Debye temperature and shear modulus of crystals that contain tantalum

Calculated values (PBEsol, VASP 6.6.1) of the Debye temperature and shear modulus for 13 crystals that contain tantalum follow.

```
crystal	structure	elastic Debye temperature (K)	shear modulus (GPa)
Ta2WB6	R-3m	609.5	184.22
TaW2B6	R-3m	552.4	151.12
Rb2TaNbO6	P4/mmm	603.6	127.73
Ti2TaSi2	P4/mbm	540.7	120.89
Ta2AlRhO8	Imm2	546.0	104.73
TaNbAs4	Cm	423.4	100.72
LiTaO3	R3c	526.5	91.34
Sr2HfTaO6	P4/mmm	473.2	89.48
TiTaSi2	P-6m2	390.1	65.29
ZrTaAl2	P4/mmm	370.8	64.94
TaNb3	Fm-3m	260.0	43.78
Sr2TiTaNi2As4	C222	259.8	30.56
Mg4Ta2S9	P-3c1	250.2	16.92
```

- The highest shear modulus in the table belongs to Ta2WB6 (184.22 GPa), the lowest to Mg4Ta2S9 (16.92 GPa).
- The tendency is clear but not strict: a higher Debye temperature usually means a higher shear modulus.
- An exception: Rb2TaNbO6, with Debye temperature 603.6 K, has a shear modulus of 127.73 GPa, while TaW2B6, with Debye temperature 552.4 K, has 151.12 GPa. So Rb2TaNbO6 has the higher Debye temperature, but its shear modulus is lower.